Computed net spin moment per atom and mean nearest-neighbour distance for films that contain phosphorus

The following table summarizes the net spin moment per atom and mean nearest-neighbour distance of 7 films that contain phosphorus, as calculated with VASP 6.6.1 at the PBEsol level.

| crystal | crystal structure | film | net moment per atom (μB) | mean nearest-neighbour distance (Å) |
|---|---|---|---|---|
| SrCo2P2(101) | I4/mmm | 7.1 Å | 0.00 | 2.322 |
| Fe3B10P2(010) | – | 8 Å, P at the surface | 0.13 | 1.784 |
| Cs2TiPCl(11-20) | P-6m2 | 6.4 Å | 0.13 | 2.954 |
| VNiP(110) | half-Heusler | 7.6 Å | 0.38 | 2.273 |
| CsMn2P2(101) | I4/mmm | 10.9 Å | 0.87 | 2.472 |
| MnP(100) | Pnma | 5.1 Å | 1.06 | 2.272 |
| EuZn2AsP(11-20) | P3m1 | 4.1 Å | 1.40 | 2.489 |

- For the crystals in the table, the mean nearest-neighbour distance gives no clear indication of the net spin moment per atom.
- The mean nearest-neighbour distance of VNiP(110) and MnP(100) is almost the same (2.273 Å and 2.272 Å), but their net spin moment per atom differs clearly (0.38 μB and 1.06 μB).
- Of all entries, Cs2TiPCl(11-20) shows the largest mean nearest-neighbour distance (2.954 Å) and Fe3B10P2(010) the smallest (1.784 Å).